Here we list mean nearest-neighbour distance and density for 10 crystals of space group P2/m. The calculations used PW91 and were run in SIESTA 5.4.2. The mean atomic mass is given by the formula of each crystal. It is not a result of the calculations.

```
crystal    mean atomic mass (u)  mean nearest-neighbour distance (Å)  density (g/cm³)
TaNb5                     107.6                                2.849             9.82
W3Mo                      161.9                                2.751            16.68
TaW5                      183.4                                2.749            18.50
Ni3AuSn4                  106.0                                2.594             9.23
Cr7W                       68.5                                2.457             9.28
ZrHfCN                     73.9                                2.303             9.85
HfTa2NbN4                  86.2                                2.212            12.93
ScInCu2O4                  43.9                                1.933             5.29
GaInCu2O4                  47.0                                1.923             6.05
AlInCu2O4                  41.6                                1.913             5.64
```

The density is highest for TaW5 and lowest for ScInCu2O4. The values are 18.50 g/cm³ and 5.29 g/cm³. As a rule of thumb, a higher density comes with a higher mean atomic mass in this table. Some crystals do not follow it. ZrHfCN is an exception. Its density is higher than that of Ni3AuSn4 (9.85 g/cm³ against 9.23 g/cm³). Yet its mean atomic mass is lower: 73.9 u against 106.0 u. The density of Ni3AuSn4 is lower than that of ZrHfCN, even with heavier atoms. This comes from the space they take up. The volume per atom is 19.1 Å³ for Ni3AuSn4 and 12.5 Å³ for ZrHfCN. This also happens for HfTa2NbN4 and TaNb5. HfTa2NbN4 has a higher density than TaNb5 (12.93 g/cm³ vs. 9.82 g/cm³). Its mean atomic mass is still lower than that of TaNb5 (86.2 u vs. 107.6 u). Density is mean atomic mass divided by volume per atom. TaNb5 has the heavier atoms. But its volume per atom is 18.2 Å³, while that of HfTa2NbN4 is 11.1 Å³. The extra room makes TaNb5 the less dense crystal. Mean density: 5.66 g/cm³ for the 3 crystals that contain indium, 12.33 g/cm³ for the others.

With PW91, calculated volumes tend to be slightly too large. This makes the densities slightly too low.